Density of states near the Fermi level and defect formation energy of tantalum vacancies

The table lists the density of states near the Fermi level and defect formation energy of 15 tantalum vacancies. All values were calculated with r2SCAN in VASP.

```
crystal	crystal structure	defect	DOS within 0.4 eV of the Fermi level (states/eV per atom)	defect formation energy (eV)
BaSrTa2O6	P4/mmm	Ta vacancy, cell of 29 atoms	0.105	0.398
Ta4Ru3W	I4/mmm	Ta vacancy, cell of 31 atoms	0.546	1.797
Ta4N5	I4/m	Ta vacancy, cell of 35 atoms	0.155	1.963
TaMoN2	P-6	Ta vacancy (3-fold site), cell of 35 atoms	0.400	2.151
Ta2SiGe	Pmm2	Ta vacancy (next to 4 Ge, 2 Si and 6 Ta), cell of 31 atoms	0.467	2.214
Ta2Mo2AsP3	Cm	Ta vacancy (site 1 of 2), cell of 23 atoms	0.352	2.665
Ta8Pt	I4/mmm	Ta vacancy (14-fold site), cell of 26 atoms	0.787	3.117
Ta2WMoP4	Amm2	Ta vacancy (site 2 of 2), cell of 23 atoms	0.345	3.431
Ta2NbIr	Heusler	Ta vacancy, cell of 31 atoms	0.632	3.534
Cs2TaBr6	Fm-3m	Ta vacancy, cell of 35 atoms	0.572	3.579
Ta3Nb2C5	C2/m	Ta vacancy (site 2 of 2), cell of 29 atoms	0.256	3.689
TaNb4N5	P-6m2	Ta vacancy, cell of 39 atoms	0.186	3.809
HfTa2Si6	C222	Ta vacancy, cell of 35 atoms	0.267	4.257
ZrTa4C5	C2/m	Ta vacancy (site 1 of 2), cell of 29 atoms	0.237	4.416
Ta5NbC3	Cm	Ta vacancy (site 2 of 5), cell of 35 atoms	0.371	5.463
```

The Ta vacancy in Ta5NbC3 has the highest defect formation energy in the table, 5.463 eV. The Ta vacancy in BaSrTa2O6 has the lowest defect formation energy, 0.398 eV. Sorting by defect formation energy gives no clear order in the density of states near the Fermi level. Crystals that contain carbon: 3 entries, mean defect formation energy 4.523 eV. All others: mean defect formation energy 2.743 eV.

Defect energies here are for neutral defects. Atoms are exchanged with the pure elements.